The table lists the density, elastic constant C44, elastic constant C12 and Young's modulus of 10 crystals of four elements, calculated with rigid-ion Morse in LAMMPS. Whether all of these crystals can actually be made is not settled by calculations like these. Some exist only on paper.

\begin{tabular}{lrrrr}
\hline
crystal & density (g/cm³) & C44 (GPa) & C12 (GPa) & Young's modulus (GPa) \\
\hline
Mg3ZnSi2O8 (P-3m1) & 3.6 & 68.2 & 88.11 & 123.8 \\
MgZn2SiO5 (P4/nmm) & 4.6 & 95.4 & 70.69 & 192.3 \\
MgCr4NiO8 (F-43m) & 4.7 & 93.4 & 154.35 & 194.9 \\
Ti2CoNiO6 (R3) & 4.9 & 53.9 & 129.26 & 201.4 \\
SrAl2SnO6 (P4/mmm) & 5.7 & 109.4 & 206.36 & 193.7 \\
BaSrZr2O6 (Fm-3m) & 5.7 & 77.6 & 77.61 & 259.2 \\
TiNi2SnO6 (R3) & 5.8 & 58.9 & 127.74 & 201.2 \\
Ba2SrZr3O9 (P-3m1) & 5.9 & 126.6 & 103.90 & 258.7 \\
Ba3ZrTi2O9 (P-3m1) & 6.1 & 80.6 & 108.00 & 227.2 \\
BaSrGe2O6 (P4/mmm) & 6.7 & 156.5 & 162.36 & 258.0 \\
\hline
\end{tabular}

The density and the Young's modulus tend to rise together: where the density is higher, the Young's modulus is usually higher. Ba3ZrTi2O9 and BaSrZr2O6 break the pattern. Ba3ZrTi2O9 has the higher density, 6.1 g/cm³ to 5.7 g/cm³, but its Young's modulus is lower, 227.2 GPa to 259.2 GPa. The density hardly separates BaSrZr2O6 (5.7 g/cm³) from TiNi2SnO6 (5.8 g/cm³). The Young's modulus does, at 259.2 GPa against 201.2 GPa. Across the table the Young's modulus ranges from 123.8 GPa for Mg3ZnSi2O8 to 259.2 GPa for BaSrZr2O6. The 4 crystals that contain barium have a mean Young's modulus of 250.8 GPa, the others one of 184.6 GPa.